### How crystals that contain lead compare: elastic constant C11, density and shear modulus

GPAW 26.7.0 was used to compute the elastic constant C11, density and shear modulus of 6 crystals that contain lead with WC. The table collects the results. No calculation went into the mean atomic mass. The formula determines it.

```
crystal               C11 (GPa)  density (g/cm³)  shear modulus (GPa)  mean atomic mass (u)
SrGe2PbO6 (Fm-3m)        313.22            7.917               122.53                 53.61
BaGe2PbO6 (Fm-3m)        284.02            8.296               117.71                 58.58
PbS (rock salt)          151.79            7.752                32.90                119.63
PbSe (rock salt)         140.78            8.393                29.82                143.09
Mg2Pb (antifluorite)      67.49            5.345                23.91                 85.27
LiPb (CsCl type)          50.43            8.130                14.41                107.07
```

There is a perfect match here. The ranking by elastic constant C11 is the ranking by shear modulus. At the top for elastic constant C11 stands SrGe2PbO6, with 313.22 GPa. At the bottom stands LiPb, with 50.43 GPa.